**Crystals that contain nitrogen: density and volume per atom**

For 8 crystals that contain nitrogen, we calculated the density and volume per atom with PBE in VASP, and the results are collected in the table below.

| crystal | density (g/cm³) | volume per atom (Å³) |
|---|---|---|
| ScAl2N3 (P-62m) | 2.39 | 16.3 |
| VAl4N2 (P1) | 3.67 | 12.1 |
| Mg2ZnN2 (I4/mmm) | 3.87 | 12.2 |
| Ca2CdN2 (P-3m1) | 4.37 | 16.8 |
| CrRuB2N (P4/mmm) | 5.79 | 10.8 |
| Nb4N (I-43m) | 7.87 | 16.3 |
| Ta2AlC2N (Cmmm) | 9.97 | 11.8 |
| Tm2N (C2/m) | 10.32 | 18.9 |

In the present data, volume per atom and density vary largely independently of each other. Density is the mean atomic mass divided by the volume per atom. With the mass in u and the volume in Å³, multiplying by 1.6605 gives the density in g/cm³. Tm2N shows the highest density in the set, 10.32 g/cm³, and ScAl2N3 the lowest, 2.39 g/cm³.